I have now computed surface energy and mean nearest-neighbour distance for 13 films that contain oxygen with SevenNet-0, running SevenNet, and the results are collected in the following table.

```json
[
  {"crystal": "LaTaSi2O8(100)", "crystal structure": "I-4m2", "film": "6.9 Å", "surface energy (J/m²)": 0.4, "mean nearest-neighbour distance (Å)": 1.74},
  {"crystal": "SrO(001)", "crystal structure": "rock salt", "film": "15.6 Å", "surface energy (J/m²)": 0.5, "mean nearest-neighbour distance (Å)": 2.54},
  {"crystal": "BeO(100)", "crystal structure": "P4_2/mnm", "film": "4.6 Å", "surface energy (J/m²)": 0.5, "mean nearest-neighbour distance (Å)": 1.55},
  {"crystal": "Ba2PbO4(001)", "crystal structure": "I4/mmm", "film": "19.9 Å", "surface energy (J/m²)": 0.5, "mean nearest-neighbour distance (Å)": 2.33},
  {"crystal": "TaAlO4(001)", "crystal structure": "C2/m", "film": "18.6 Å", "surface energy (J/m²)": 0.7, "mean nearest-neighbour distance (Å)": 1.88},
  {"crystal": "SnSiO4(010)", "crystal structure": "P2_12_12", "film": "9.8 Å", "surface energy (J/m²)": 0.7, "mean nearest-neighbour distance (Å)": 1.77},
  {"crystal": "In2Ge2O7(110)", "crystal structure": "C2/m", "film": "15.9 Å", "surface energy (J/m²)": 0.8, "mean nearest-neighbour distance (Å)": 1.84},
  {"crystal": "Hf3O8(010)", "crystal structure": "Cmmm", "film": "5.6 Å", "surface energy (J/m²)": 0.9, "mean nearest-neighbour distance (Å)": 2.04},
  {"crystal": "LiOsO3(11-20)", "crystal structure": "R3c", "film": "10.1 Å", "surface energy (J/m²)": 0.9, "mean nearest-neighbour distance (Å)": 1.90},
  {"crystal": "SiO2(100)", "crystal structure": "rutile", "film": "6.3 Å", "surface energy (J/m²)": 1.1, "mean nearest-neighbour distance (Å)": 1.74},
  {"crystal": "MgScGaO4(11-20)", "crystal structure": "R3m", "film": "6.7 Å", "surface energy (J/m²)": 1.1, "mean nearest-neighbour distance (Å)": 1.94},
  {"crystal": "AlAsN2O(010)", "crystal structure": "Cc", "film": "8.7 Å", "surface energy (J/m²)": 1.4, "mean nearest-neighbour distance (Å)": 1.74},
  {"crystal": "ZnSb2O6(001)", "crystal structure": "P4_2/mnm", "film": "9.3 Å", "surface energy (J/m²)": 1.7, "mean nearest-neighbour distance (Å)": 1.96}
]
```

As far as these results go, there is no clear link between surface energy and mean nearest-neighbour distance. The mean nearest-neighbour distance ranges from 1.55 Å for BeO(100) to 2.54 Å for SrO(001).